Computed bulk modulus, shear modulus and elastic constant C44 for crystals of three elements

The table below lists the bulk modulus, shear modulus and elastic constant C44 of 12 crystals of three elements, all calculated with SevenNet-0 in SevenNet 0.13.0.

| crystal | bulk modulus (GPa) | shear modulus (GPa) | C44 (GPa) |
|---|---|---|---|
| CrMoN2 (P3m1) | 310.6 | 65.7 | 34 |
| ScAlN2 (R-3m) | 272.4 | 107.7 | 115 |
| NbCo2Ru (P4/mmm) | 224.1 | 56.1 | 76 |
| CdFeCo2 (Heusler) | 174.0 | 40.9 | 61 |
| Al6CoPt3 (P3m1) | 133.6 | 33.6 | 29 |
| Al4CuIr (I422) | 109.7 | 10.9 | 8 |
| MnAl4Cu (I422) | 83.8 | 21.1 | 20 |
| Zn4Te3Se (Pm-3m) | 54.1 | 20.5 | 18 |
| Al2GaSb3 (P3m1) | 46.7 | 17.1 | 16 |
| RbHgF3 (cubic perovskite) | 44.8 | 14.5 | 10 |
| In2SbP (P-4m2) | 41.4 | 12.7 | 14 |
| CsMo2Se6 (Fd-3m) | 35.2 | 10.0 | 11 |

For bulk modulus, CrMoN2 sits at the upper end of the table with 310.6 GPa and CsMo2Se6 at the lower end with 35.2 GPa. On the whole, crystals with a higher bulk modulus also have a higher shear modulus, though the rule is not strict. The trend is not without exceptions. The bulk modulus of Al4CuIr is higher than that of Al2GaSb3, 109.7 GPa compared with 46.7 GPa, but the shear modulus of Al4CuIr is lower: 10.9 GPa against 17.1 GPa.